# Table of minimum direct gaps for crystals that contain zinc

Quantum ESPRESSO calculations at the PBEsol level gave the minimum direct gaps of the 10 crystals that contain zinc listed here. Mean atomic mass comes from the formula, not from the calculations.

| crystal | minimum direct gap (eV) | mean atomic mass (u) |
|---|---|---|
| Zn3P2O8 (P2_1/c) | 3.7 | 29.7 |
| Sc2Zn2AlGaO8 (Pm) | 2.8 | 31.8 |
| ZnBe2H6 (C222) | 5.3 | 9.9 |
| Zn2CdSe2S (Imm2) | 1.0 | 72.2 |
| TiZnIn2N4 (P-6m2) | 0.5 | 49.9 |
| MgZnH3F (Amm2) | 2.0 | 18.6 |
| Mg6ZnO7 (I4/mmm) | 3.7 | 23.1 |
| Zn3HgSe4 (P-4m2) | 0.4 | 89.1 |
| Zn3HgTe4 (P3m1) | 0.4 | 113.4 |
| KZnSb (P6_3/mmc) | 0.6 | 75.4 |

Where the mean atomic mass is higher, the minimum direct gap is mostly smaller. Compare Zn3P2O8 and MgZnH3F: the mean atomic mass is 29.7 u against 18.6 u, the minimum direct gap 3.7 eV against 2.0 eV, so Zn3P2O8 combines a higher mean atomic mass with a minimum direct gap that is larger. Mean minimum direct gap: 3.4 eV for the 3 crystals that contain oxygen, 1.5 eV for the rest.